Values of formation energy, longitudinal speed of sound, shear modulus and Poisson's ratio for crystals that contain germanium

Calculations with PW91 in VASP yield the formation energy, longitudinal speed of sound, shear modulus and Poisson's ratio of the 9 crystals that contain germanium in the table.

```
crystal                formation energy (eV/atom)  longitudinal speed of sound (km/s)  shear modulus (GPa)  Poisson's ratio
GeTe (R3m)                                  −0.10                                3.32                23.76             0.21
HfPtGe (half-Heusler)                       −0.98                                4.29                59.84             0.32
ZrPtGe (half-Heusler)                       −1.02                                4.73                58.57             0.32
SiGe (NiAs type)                             0.37                                4.84                25.93             0.34
Si7Ge8Sn (P-4m2)                             0.06                                5.84                50.91             0.21
SiGe (wurtzite)                              0.05                                6.20                53.48             0.21
TiNiGe (half-Heusler)                       −0.70                                6.23                81.29             0.26
SiGe (zinc blende)                           0.04                                6.24                54.78             0.20
Si6GeSn (R3m)                                0.08                                6.60                51.65             0.22
```

Crystals with a higher formation energy tend to have a lower shear modulus. An exception is Si6GeSn: its formation energy is higher than that of GeTe (0.08 eV/atom against −0.10 eV/atom), yet its shear modulus is higher (51.65 GPa against 23.76 GPa). A mean formation energy of 0.12 eV/atom holds for the 5 crystals that contain silicon, and one of −0.70 eV/atom for the others.